# Calculated lattice thermal conductivity at 300 K, minimum optical phonon frequency and mean nearest-neighbour distance for crystals that contain indium

The table below lists the lattice thermal conductivity at 300 K, minimum optical phonon frequency and mean nearest-neighbour distance of 7 crystals that contain indium, all calculated with PBEsol in the unnamed code.

```
crystal	lattice thermal conductivity at 300 K (W/(m K))	min. optical phonon at Γ (cm⁻¹)	mean nearest-neighbour distance (Å)
AlGa2InSb4 (P3m1)	12	30	2.6770
GaIn2SbAs2 (I-4m2)	8	39	2.6004
AlIn2P3 (P3m1)	31	49	2.4494
Ga3In2As2P3 (R3m)	17	37	2.4228
Al3InP4 (Amm2)	31	65	2.3845
YSc2In2N5 (C2/m)	8	114	2.2634
Al2In3N5 (I-4m2)	54	86	2.0333
```

Of all the entries, Al2In3N5 has the smallest mean nearest-neighbour distance (2.0333 Å), while AlGa2InSb4 has the largest (2.6770 Å). As a rough rule, crystals with a larger mean nearest-neighbour distance here tend to have a lower minimum optical phonon frequency, though not in every case. For GaIn2SbAs2 and Ga3In2As2P3, the mean nearest-neighbour distance is 2.6004 Å and 2.4228 Å, and the minimum optical phonon frequency is 39 cm⁻¹ and 37 cm⁻¹. Here the crystal with the larger mean nearest-neighbour distance has the higher minimum optical phonon frequency, against the tendency.